A look at the density of states near the Fermi level and work function of films that contain germanium

What follows is a table of density of states near the Fermi level and work function for 7 films that contain germanium, all of it calculated with LDA in GPAW 26.7.0. The structures themselves come from an earlier relaxation with PBE.

\begin{tabular}{lrrrr}
\hline
crystal & crystal structure & film & DOS within 0.2 eV of the Fermi level (states/eV per atom) & work function (eV) \\
\hline
SrAlGe(11-20) & P-6m2 & 8.7 Å & 0.52 & 3.909 \\
Ge2PbC(11-20) & P-6m2 & 3.9 Å & 0.55 & 4.470 \\
TiGe2(100) & Fddd & 5.1 Å & 0.51 & 4.871 \\
HfTiSi2Ge2(110) & F222 & 6.5 Å & 0.48 & 4.771 \\
NbGe2(0001) & P6\_222 & 6.8 Å & 1.07 & 4.516 \\
W3Si5Ge(010) & Fmm2 & 20.7 Å & 0.39 & 4.601 \\
Pt2SiGe(010) & Pmc2\_1 & 18.3 Å & 0.38 & 4.925 \\
\hline
\end{tabular}

The work function and the density of states near the Fermi level largely move against each other: the larger the one, the lower the other, as a rule. The rule does not hold for TiGe2(100) compared with W3Si5Ge(010). Its work function is larger (4.871 eV versus 4.601 eV), but its density of states near the Fermi level is higher (0.51 states/eV per atom versus 0.39 states/eV per atom). The densities of states near the Fermi level range from 0.38 states/eV per atom for Pt2SiGe(010) up to 1.07 states/eV per atom for NbGe2(0001). The 3 crystals that contain silicon average 0.42 states/eV per atom in density of states near the Fermi level. The remaining ones average 0.66 states/eV per atom.